**Results for films with (010) faces: minimum direct gap and mean nearest-neighbour distance**

The values in this table were calculated, not taken from elsewhere: minimum direct gap and mean nearest-neighbour distance for 9 films with (010) faces, from PBE runs in the unnamed plane-wave code.

| crystal | crystal structure | film | minimum direct gap (eV) | mean nearest-neighbour distance (Å) |
|---|---|---|---|---|
| BiSeCl(010) | Pnma | 4.2 Å | 2.39 | 2.60 |
| AlBN2(010) | Pmc2_1 | 20.1 Å | 2.20 | 1.67 |
| Cd5Se2S3(010) | Cm | 6.4 Å | 1.63 | 2.53 |
| Al6As5P(010) | Cm | 12.1 Å | 1.57 | 2.43 |
| YInB2N4(010) | Cm | 7.2 Å | 1.17 | 1.66 |
| AlGaIn3As3N2(010) | Cm | 5.8 Å | 0.60 | 2.17 |
| GaIn4As5(010) | Imm2 | 10.8 Å | 0.57 | 2.60 |
| YGaIn2N4(010) | Cm | 5.4 Å | 0.55 | 2.03 |
| GaIn5As6(010) | Cm | 19.5 Å | 0.27 | 2.60 |

The smallest minimum direct gap belonged to GaIn5As6(010) (0.27 eV) and the largest minimum direct gap to BiSeCl(010) (2.39 eV). There was no clear trend between the minimum direct gap and the mean nearest-neighbour distance in this set. The 5 crystals that contain indium had a mean minimum direct gap of 0.63 eV, against 1.95 eV for the rest.